Using the unnamed code and r2SCAN+rVV10, the densities of states near the Fermi level were calculated for 14 crystals of four elements. The results are tabulated below. All calculations start from structures relaxed with r2SCAN. Unlike the other columns, the mean atomic mass is obtained from the formula rather than from the calculations.

```json
[
  {"crystal": "Y4InAgHg2 (R-3m)", "mean atomic mass (u)": 122.4, "DOS within 0.2 eV of the Fermi level (states/eV per atom)": 0.745},
  {"crystal": "MnFeNi3Pd3 (Pmmm)", "mean atomic mass (u)": 75.8, "DOS within 0.2 eV of the Fermi level (states/eV per atom)": 0.471},
  {"crystal": "ZrHfCo4Si4 (C2/m)", "mean atomic mass (u)": 61.8, "DOS within 0.2 eV of the Fermi level (states/eV per atom)": 0.434},
  {"crystal": "Al5Ni2PtRu2 (P4/mmm)", "mean atomic mass (u)": 65.0, "DOS within 0.2 eV of the Fermi level (states/eV per atom)": 0.393},
  {"crystal": "TiNbCN (C2/m)", "mean atomic mass (u)": 41.7, "DOS within 0.2 eV of the Fermi level (states/eV per atom)": 0.352},
  {"crystal": "InNiPdSb (Pmn2_1)", "mean atomic mass (u)": 100.4, "DOS within 0.2 eV of the Fermi level (states/eV per atom)": 0.334},
  {"crystal": "GaNiPdAs (Pmn2_1)", "mean atomic mass (u)": 77.4, "DOS within 0.2 eV of the Fermi level (states/eV per atom)": 0.298},
  {"crystal": "Ti3CrCN3 (Cm)", "mean atomic mass (u)": 31.2, "DOS within 0.2 eV of the Fermi level (states/eV per atom)": 0.296},
  {"crystal": "NiPdSiGe (P2_1)", "mean atomic mass (u)": 66.5, "DOS within 0.2 eV of the Fermi level (states/eV per atom)": 0.295},
  {"crystal": "In4PIO4 (C2/m)", "mean atomic mass (u)": 68.1, "DOS within 0.2 eV of the Fermi level (states/eV per atom)": 0.256},
  {"crystal": "GaCu4Ag2Sn (Amm2)", "mean atomic mass (u)": 82.3, "DOS within 0.2 eV of the Fermi level (states/eV per atom)": 0.253},
  {"crystal": "ZrSi4Ge4C (Imm2)", "mean atomic mass (u)": 50.6, "DOS within 0.2 eV of the Fermi level (states/eV per atom)": 0.201},
  {"crystal": "Si4Ge4PbC (Imm2)", "mean atomic mass (u)": 62.2, "DOS within 0.2 eV of the Fermi level (states/eV per atom)": 0.131},
  {"crystal": "Zn2CdTe2O (Cm)", "mean atomic mass (u)": 85.7, "DOS within 0.2 eV of the Fermi level (states/eV per atom)": 0.041}
]
```

Comparing the density of states near the Fermi level with the mean atomic mass across the table reveals no consistent pattern. Of all entries, Y4InAgHg2 shows the highest density of states near the Fermi level (0.745 states/eV per atom). At the other end stands Zn2CdTe2O, with 0.041 states/eV per atom.